Using LDA in the unnamed plane-wave code, we calculated the densities of 11 crystals that contain nitrogen, and the results are listed below. The mean atomic mass is not a calculated result. It follows directly from the formula.

```
crystal             density (g/cm³)  mean atomic mass (u)
MnN (I4/mmm)                   7.10                 34.47
AlGa2N3 (P6_3mc)               5.35                 34.74
ZrTiN2 (P4/mmm)                6.62                 41.78
NbWCN (Cm)                    12.17                 75.69
HfTi3N4 (Pm-3m)                8.10                 47.26
Sc3AlN4 (Cmmm)                 4.42                 27.23
Mn6NiPtN2 (P4/mmm)            10.34                 61.14
In3B5N8 (P3m1)                 4.81                 31.91
YSc2Ga2N5 (Imm2)               5.87                 38.83
Ge2N2O (Cmc2_1)                4.65                 37.85
Al3B5N8 (P3m1)                 2.62                 15.44
```

The highest density in the table belongs to NbWCN (12.17 g/cm³). The lowest density belongs to Al3B5N8 (2.62 g/cm³). On the whole, density and mean atomic mass go together here: where the density is higher, the mean atomic mass is usually higher too. Counterexample: MnN, density 7.10 g/cm³, mean atomic mass 34.47 u, against YSc2Ga2N5, density 5.87 g/cm³, mean atomic mass 38.83 u. The density is higher for MnN, the mean atomic mass lower. YSc2Ga2N5 is the less dense of the two even though its atoms are heavier. The reason is space: each atom takes up 11.0 Å³, against 8.1 Å³ in MnN. Since density is mean atomic mass over volume per atom, the extra room more than cancels the extra mass. Splitting the table, the 3 entries that contain aluminium come out at a mean density of 4.13 g/cm³, compared with 7.46 g/cm³ for the remainder.